Films with (11-20) faces: work function and density of states near the Fermi level

The table below lists the work function and density of states near the Fermi level of 16 films with (11-20) faces, all calculated with PBEsol in SIESTA. The crystal structures themselves had been relaxed beforehand with a different method, PBE.

<table>
<tr><th>crystal</th><th>crystal structure</th><th>film</th><th>work function (eV)</th><th>DOS within 0.2 eV of the Fermi level (states/eV per atom)</th></tr>
<tr><td>HfTiCN(11-20)</td><td>R3m</td><td>9.5 Å</td><td>3.10</td><td>0.40</td></tr>
<tr><td>TiNbN2(11-20)</td><td>P3m1</td><td>6.4 Å</td><td>3.13</td><td>0.60</td></tr>
<tr><td>Sc4GaIn(11-20)</td><td>P-6m2</td><td>9.9 Å</td><td>3.28</td><td>1.25</td></tr>
<tr><td>TaWN2(11-20)</td><td>P3m1</td><td>4.6 Å</td><td>3.42</td><td>0.36</td></tr>
<tr><td>TaNbC2(11-20)</td><td>P-6m2</td><td>6.1 Å</td><td>3.49</td><td>0.41</td></tr>
<tr><td>Nb2CN(11-20)</td><td>R-3m</td><td>9.5 Å</td><td>3.52</td><td>0.48</td></tr>
<tr><td>ScTaC2(11-20)</td><td>R-3m</td><td>4.8 Å</td><td>3.60</td><td>0.50</td></tr>
<tr><td>LiHfGa(11-20)</td><td>P-6m2</td><td>6.6 Å</td><td>3.71</td><td>1.12</td></tr>
<tr><td>MgRuN2(11-20)</td><td>R3m</td><td>6.5 Å</td><td>3.78</td><td>0.50</td></tr>
<tr><td>Bi(11-20)</td><td>–</td><td>14 Å, Bi at the surface</td><td>3.93</td><td>0.28</td></tr>
<tr><td>Re(11-20)</td><td>hcp</td><td>8.3 Å</td><td>4.01</td><td>0.78</td></tr>
<tr><td>Al2CuAg(11-20)</td><td>R3m</td><td>4.3 Å</td><td>4.05</td><td>0.39</td></tr>
<tr><td>Mg2Sn2As3(11-20)</td><td>R3m</td><td>6.1 Å</td><td>4.22</td><td>0.26</td></tr>
<tr><td>MoN(11-20)</td><td>WC type</td><td>7.2 Å</td><td>4.25</td><td>0.67</td></tr>
<tr><td>ScAl2P3(11-20)</td><td>P-6m2</td><td>5.4 Å</td><td>4.38</td><td>0.36</td></tr>
<tr><td>PdPtF6(11-20)</td><td>R-3</td><td>5.3 Å</td><td>7.79</td><td>1.45</td></tr>
</table>

I could not find any clear connection between the work function and the density of states near the Fermi level in these crystals.